### Outward shift of the neighbours and maximum shift of a host atom in point defects in crystals that contain selenium

None of the numbers in this table were measured. They are the outward shift of the neighbours and maximum shift of a host atom of 7 point defects in crystals that contain selenium, computed with MACE-MPA-0+D3(BJ) in MACE 0.3.16.

\begin{tabular}{lrrrr}
\hline
crystal & crystal structure & defect & mean outward shift of neighbours (Å) & max. shift of a host atom (Å) \\
\hline
W2Mo2SeS7 & Pm & S-on-Mo antisite (next to 6 S), cell of 24 atoms & 0.0 & 0.10 \\
WMo3Se8 & Pmm2 & Se-on-Mo antisite (site 2 of 3), cell of 24 atoms & 0.1 & 0.16 \\
WMoTeSe3 & P3m1 & Se vacancy (site 3 of 3), cell of 23 atoms & 0.1 & 0.13 \\
Na2SeO4 & Fddd & Na-on-Se antisite, cell of 28 atoms & 0.5 & 0.54 \\
Mo2TeSe3 & Pmn2\_1 & Se-on-Mo antisite (next to 6 Se), cell of 24 atoms & 0.1 & 0.50 \\
W2SeS3 & P3m1 & Se vacancy, cell of 23 atoms & -0.1 & 0.08 \\
MoSe2 & – & Se vacancy, sheet, cell of 35 atoms & 0.0 & 0.09 \\
\hline
\end{tabular}

The largest maximum shift of a host atom belongs to the Na-on-Se antisite in Na2SeO4 (0.54 Å), while the Se vacancy in W2SeS3 has the smallest (0.08 Å). The maximum shift of a host atom and the outward shift of the neighbours are broadly linked, in that crystals with a larger maximum shift of a host atom mostly show a larger outward shift of the neighbours. If we separate the 4 crystals that contain tungsten from the rest, the mean maximum shift of a host atom comes to 0.12 Å for that group and 0.38 Å for the others.